## Computed Debye temperature and volume per atom for crystals of space group I4/mmm

The table reports Debye temperature and volume per atom for 14 crystals of space group I4/mmm. These values were not measured but calculated, with MACE-MPA-0 in MACE.

\begin{tabular}{lrr}
\hline
crystal & elastic Debye temperature (K) & volume per atom (Å³) \\
\hline
Nb4VN5 & 517.24 & 10.6 \\
Fe2Co6NiSi3 & 463.21 & 11.0 \\
Co2Cu & 446.91 & 11.3 \\
Fe2Co3Pt2 & 372.39 & 12.8 \\
V8Au & 346.29 & 13.8 \\
Ta2NbCo2Cu & 280.45 & 14.5 \\
TaNb5Co4Cu2 & 299.57 & 14.5 \\
FeCoPt6 & 314.19 & 14.8 \\
ThAl8Fe4 & 484.07 & 15.0 \\
TaAs2 & 385.60 & 17.0 \\
Hg4Pd5 & 182.45 & 18.1 \\
Lu5YAl2N2 & 358.18 & 20.3 \\
Ba3Zr2Te7 & 170.05 & 37.5 \\
Cs5Sr2As3 & 153.75 & 42.3 \\
\hline
\end{tabular}

Values of the volume per atom range from 10.6 Å³ for Nb4VN5 to 42.3 Å³ for Cs5Sr2As3. Crystals with a higher Debye temperature tend to have a smaller volume per atom. One deviation is seen for ThAl8Fe4 compared with Fe2Co3Pt2: the Debye temperature is higher for ThAl8Fe4 (484.07 K) than for Fe2Co3Pt2 (372.39 K), whereas the volume per atom of ThAl8Fe4 (15.0 Å³) is larger than that of Fe2Co3Pt2 (12.8 Å³). For the remaining crystals the mean volume per atom is 21.8 Å³, whereas for the 6 crystals that contain cobalt it is 13.2 Å³.